**Maximum gap near the Fermi level and change in volume per atom of point defects in crystals that contain barium, as calculated**

Let's start with the table. It holds the maximum gap near the Fermi level and change in volume per atom of 9 point defects in crystals that contain barium, all computed with PBEsol in the unnamed plane-wave code.

| crystal | crystal structure | defect | max. gap near the Fermi level (eV) | change in volume (%) |
|---|---|---|---|---|
| BaMgF4 | Cmc2_1 | 6.25% Cl | 6.08 | 5.97 |
| Ba3SiO5 | I4/mcm | S-doped, cell of 36 atoms | 3.41 | 4.10 |
| BaSc2Se4O12 | P-1 | Bi-doped, cell of 38 atoms | 3.85 | 1.41 |
| BaLiP | P-62m | 16.7% Se | 0.61 | 0.26 |
| Ba2ZrTiO6 | P4mm | N-doped, cell of 40 atoms | 1.80 | 0.17 |
| BaAl2Se2S2 | Cccm | P-doped, cell of 28 atoms | 2.36 | 0.15 |
| BaCaTi2O6 | Amm2 | Pb-doped, cell of 40 atoms | 2.22 | -0.38 |
| BaLaAlS4 | P2_1/m | Zr-doped, cell of 28 atoms | 1.39 | -1.85 |
| Ba2ZrO4 | I4/mmm | V-doped, cell of 35 atoms | 1.69 | -2.41 |

Roughly speaking, the crystals that have the larger change in volume per atom are also the ones with the larger maximum gap near the Fermi level, though there are exceptions. One pair that breaks the pattern is BaLiP with 16.7% Se and Pb-doped BaCaTi2O6. The change in volume per atom of BaLiP with 16.7% Se is 0.26 % and that of Pb-doped BaCaTi2O6 is -0.38 %, yet the maximum gap near the Fermi level of BaLiP with 16.7% Se, 0.61 eV, is smaller than the 2.22 eV of Pb-doped BaCaTi2O6. Of all the crystals here, BaMgF4 with 6.25% Cl has the largest maximum gap near the Fermi level, at 6.08 eV, and BaLiP with 16.7% Se has the smallest, at 0.61 eV.